For 8 crystals of space group P-6m2, we calculated density, formation energy and volume per atom with PBE in CP2K. The results are in the table. Mean atomic masses come from the formulas, not from the calculations.

| crystal | density (g/cm³) | mean atomic mass (u) | formation energy (eV/atom) | volume per atom (Å³) |
|---|---|---|---|---|
| WMo3N4 | 10.73 | 66 | -0.44 | 10.2 |
| TaW2MoP4 | 10.70 | 96 | -0.62 | 14.9 |
| NbAlWC | 9.41 | 79 | -0.32 | 13.9 |
| NbNi6Mo | 9.23 | 68 | -0.16 | 12.2 |
| Zr4AlPb | 7.46 | 100 | -0.27 | 22.2 |
| La2ScAlO6 | 5.05 | 45 | -3.22 | 14.7 |
| SrCaO2 | 4.15 | 40 | -2.70 | 16.0 |
| Cs4SnPCl3 | 2.93 | 88 | -1.23 | 49.7 |

Where the density is higher, the volume per atom is usually smaller. TaW2MoP4 and NbNi6Mo break the trend. With 10.70 g/cm³, the density of TaW2MoP4 is higher than the 9.23 g/cm³ of NbNi6Mo. The volume per atom of TaW2MoP4 is larger, though: 14.9 Å³ against 12.2 Å³. The mean atomic mass of TaW2MoP4 is 96 u, and that of NbNi6Mo is 68 u. This is why TaW2MoP4 is denser despite its larger volume per atom. Density is mean atomic mass divided by volume per atom. The highest density is found for WMo3N4 (10.73 g/cm³), the lowest density for Cs4SnPCl3 (2.93 g/cm³).